Results for crystals of three elements: mean nearest-neighbour distance and bulk modulus

We calculated the mean nearest-neighbour distance and bulk modulus of 10 crystals of three elements with SevenNet-0, using SevenNet 0.13.0, and collect the results here. The column with the mean atomic mass needs no calculation, since it follows from the formula.

| crystal | structure | mean nearest-neighbour distance (Å) | mean atomic mass (u) | bulk modulus (GPa) |
|---|---|---|---|---|
| NbAlO4 | P2_1/c | 1.90 | 30.6 | 252.8 |
| NbWSi2 | Pmc2_1 | 2.56 | 83.2 | 201.0 |
| NiAgIr2 | P4mm | 2.64 | 137.8 | 187.6 |
| AlCoNi | half-Heusler | 2.37 | 48.2 | 144.5 |
| TiCo2Ag | P-6m2 | 2.57 | 68.4 | 139.0 |
| La3AlO6 | R-3 | 2.12 | 54.0 | 117.9 |
| GaCu6Sn | P-3m1 | 2.60 | 71.2 | 117.1 |
| GeSn2N4 | Pm | 1.96 | 52.3 | 94.0 |
| Gd3GaO6 | Cm | 2.09 | 63.7 | 63.6 |
| Ga3InSb4 | Amm2 | 2.72 | 101.4 | 38.8 |

Of all the crystals listed, NbAlO4 has the highest bulk modulus (252.8 GPa) and Ga3InSb4 the lowest (38.8 GPa). Sorting the crystals by bulk modulus does not put them in any recognizable order of mean nearest-neighbour distance. With almost equal bulk modulus (117.9 GPa for La3AlO6, 117.1 GPa for GaCu6Sn), these two still differ clearly in mean nearest-neighbour distance: 2.12 Å against 2.60 Å.